This section reports calculated electron affinity and band gap for 9 films that contain aluminium. All values come from HSE06+D3(BJ) calculations carried out in VASP 6.6.1. Prior to these calculations, all structures had been relaxed using PBE.

```
crystal           crystal structure                    film  electron affinity (eV)  band gap (eV)
Al2GaAsP2(11-20)               P3m1                   5.9 Å                     4.8           1.09
Al3SbAsP(11-20)                P3m1                   4.1 Å                     3.5           2.58
AlAs(110)               zinc blende                   8.1 Å                     4.0           1.87
Al4AsP3(11-20)                  R3m                   9.8 Å                     4.4           1.62
Al2O3(100)                     C2/m                   5.8 Å                     2.4           5.86
Al3Ga2As3P2(100)               Imm2                   8.0 Å                     3.9           1.91
AlGaBiSb(11-20)                 R3m                   6.7 Å                     4.5           0.25
Al5As3P2(110)                     –  10 Å, P at the surface                     4.4           1.46
AlInS3(11-20)                   R3c                  12.7 Å                     4.6           2.45
```

At 5.86 eV, the band gap of Al2O3(100) exceeds that of every other entry, and at 0.25 eV, the band gap of AlGaBiSb(11-20) is below all the rest. On balance, a larger band gap goes with a smaller electron affinity in this set. An exception is AlInS3(11-20) compared with Al4AsP3(11-20): although the band gap of AlInS3(11-20) is larger (2.45 eV against 1.62 eV), its electron affinity is larger (4.6 eV against 4.4 eV). Among the crystals that contain gallium, 3 in all, the mean band gap comes to 1.08 eV, whereas the other entries give a mean of 2.64 eV.